### Band gap and electron affinity across a set of films with (100) faces

We start from 8 films with (100) faces. For each of them the table gives the band gap and electron affinity, calculated at the PBE0 level with the unnamed code. Before the calculations, all structures were relaxed with a different method, r2SCAN.

| crystal | crystal structure | film | band gap (eV) | electron affinity (eV) |
|---|---|---|---|---|
| GaAlN2(100) | P-4m2 | 7.9 Å | 3.8 | 2.81 |
| SrBiClO2(100) | Cmcm | 11.4 Å | 3.6 | 3.63 |
| ZrSO(100) | P4/nmm | 10.7 Å | 3.1 | 3.78 |
| In3AsP2(100) | Imm2 | 6.3 Å | 1.9 | 3.95 |
| MgCdHg3S5(100) | Imm2 | 8.3 Å | 2.7 | 4.02 |
| Ga2In3As5(100) | Imm2 | 6.3 Å | 1.6 | 4.06 |
| Sr2GaSbO6(100) | I4/m | 11.0 Å | 3.3 | 4.09 |
| FeAs2(100) | Pnnm | 7.9 Å | 0.4 | 4.63 |

Compare the electron affinity with the band gap: where the first is larger, the second is usually smaller. The tendency does not hold for Sr2GaSbO6(100) and In3AsP2(100). The electron affinity of Sr2GaSbO6(100) is larger, 4.09 eV against 3.95 eV, but its band gap, 3.3 eV, is larger than that of In3AsP2(100), 1.9 eV. Averaged over the 3 crystals that contain arsenic, the electron affinity is 4.21 eV. For the remaining crystals the average is 3.67 eV.